### The minimum optical phonon frequency and density of crystals that contain aluminium

In this section we look at 11 crystals that contain aluminium, whose minimum optical phonon frequency and density were calculated with PBE in the unnamed plane-wave code and are given in the table below.

```
crystal    structure  min. optical phonon at Γ (cm⁻¹)  density (g/cm³)
ScAlO3          C2/c                          -199.62              4.1
TiTa8AlC6      P-6m2                           -80.60             12.7
Al2CuB6         R-3m                            32.73              3.9
AlGaIn5N7        R3m                            42.80              6.2
AlGaPN            Pm                            59.07              3.7
Ti4AlN3     P6_3/mmc                            67.23              4.8
Al2AsP            C2                            97.89              3.0
Li5Al4         P-3m1                           114.33              1.6
AlGaIn2O6         R3                           130.98              6.3
AlCu2Au      Heusler                           142.96             10.3
ScAlO3           R32                           199.27              3.9
```

The minimum optical phonon frequency does not appear to follow the density in any clear way across this table. The density is highest for TiTa8AlC6, where it reaches 12.7 g/cm³, and lowest for Li5Al4, where it comes to 1.6 g/cm³. A negative phonon frequency in this table is the conventional way of writing an imaginary one, so its presence indicates that the structure, as given, is not stable.